# A look at formation energy and band gap in crystals that contain chlorine

Calculations with PBE, run in Quantum ESPRESSO, supplied the formation energy and band gap of the 15 crystals that contain chlorine collected in the table below. The mean atomic mass listed in the table is not a result of the calculations. It follows directly from the chemical formula.

```json
[
  {"crystal": "Ga3Ni3P4Cl4", "structure": "Imm2", "mean atomic mass (u)": 46.50, "formation energy (eV/atom)": -0.3911, "band gap (eV)": 0.000},
  {"crystal": "Ni3P2Cl2", "structure": "C2/m", "mean atomic mass (u)": 44.13, "formation energy (eV/atom)": -0.3584, "band gap (eV)": 0.000},
  {"crystal": "MnCoCl2F2", "structure": "Cmmm", "mean atomic mass (u)": 37.13, "formation energy (eV/atom)": -1.4213, "band gap (eV)": 0.000},
  {"crystal": "CaMgAsCl", "structure": "Pmm2", "mean atomic mass (u)": 43.69, "formation energy (eV/atom)": -1.2619, "band gap (eV)": 0.000},
  {"crystal": "Ag6IClO2", "structure": "P4/mmm", "mean atomic mass (u)": 84.16, "formation energy (eV/atom)": -0.1030, "band gap (eV)": 0.000},
  {"crystal": "NaInPCl", "structure": "P-6m2", "mean atomic mass (u)": 51.06, "formation energy (eV/atom)": -0.3454, "band gap (eV)": 0.000},
  {"crystal": "PdPtCl8", "structure": "Imm2", "mean atomic mass (u)": 58.51, "formation energy (eV/atom)": -0.3200, "band gap (eV)": 0.000},
  {"crystal": "Cs2InAgCl6", "structure": "Fm-3m", "mean atomic mass (u)": 70.12, "formation energy (eV/atom)": -1.4300, "band gap (eV)": 1.030},
  {"crystal": "Rb2PtCl6", "structure": "Fm-3m", "mean atomic mass (u)": 64.30, "formation energy (eV/atom)": -1.2961, "band gap (eV)": 1.883},
  {"crystal": "KPbCl3", "structure": "cubic perovskite", "mean atomic mass (u)": 70.53, "formation energy (eV/atom)": -1.4648, "band gap (eV)": 2.176},
  {"crystal": "K5ICl4", "structure": "P4/mmm", "mean atomic mass (u)": 46.42, "formation energy (eV/atom)": -1.7741, "band gap (eV)": 3.837},
  {"crystal": "Na3LiBr2Cl2", "structure": "Cmm2", "mean atomic mass (u)": 38.33, "formation energy (eV/atom)": -1.6936, "band gap (eV)": 4.268},
  {"crystal": "KCl", "structure": "CsCl type", "mean atomic mass (u)": 37.27, "formation energy (eV/atom)": -1.9196, "band gap (eV)": 4.856},
  {"crystal": "K2ClF", "structure": "Pma2", "mean atomic mass (u)": 33.16, "formation energy (eV/atom)": -2.2692, "band gap (eV)": 5.027},
  {"crystal": "CaCl2", "structure": "Pnnm", "mean atomic mass (u)": 36.99, "formation energy (eV/atom)": -2.4590, "band gap (eV)": 5.344}
]
```

- The 4 crystals in the table that contain potassium have a mean band gap of 3.974 eV, compared with 1.139 eV for the rest.
- The formation energy and the band gap tend to pull in opposite directions: where the formation energy is higher, the band gap is usually smaller.
- Rb2PtCl6 and MnCoCl2F2 go against the tendency: Rb2PtCl6 has the higher formation energy of the two (−1.2961 eV/atom against −1.4213 eV/atom), while its band gap is larger (1.883 eV against 0.000 eV).